Using r2SCAN as implemented in GPAW, the mean nearest-neighbour distance and longitudinal speed of sound of 6 crystals that contain strontium were calculated. The results are shown below.

```
crystal              mean nearest-neighbour distance (Å)  longitudinal speed of sound (km/s)
SrHg (CsCl type)                                  3.4468                               2.713
SrTe (rock salt)                                  3.3514                               3.704
SrPb2 (CdI2 type)                                 3.1820                               2.647
SrCa2AsBr3 (P4/mmm)                               3.0077                               4.321
SrSi2 (P4_132)                                    2.6859                               5.685
NaSrLiGeS4 (I-4)                                  2.4287                               4.714
```

Crystals with a larger mean nearest-neighbour distance mostly have a lower longitudinal speed of sound. Not every pair follows the pattern. For SrHg and SrPb2, the mean nearest-neighbour distances are 3.4468 Å and 3.1820 Å, so SrHg has the larger mean nearest-neighbour distance, yet the longitudinal speeds of sound are 2.713 km/s and 2.647 km/s, and the longitudinal speed of sound of SrHg is the higher one. Among these crystals, SrHg has the largest mean nearest-neighbour distance, at 3.4468 Å, and NaSrLiGeS4 the smallest, at 2.4287 Å.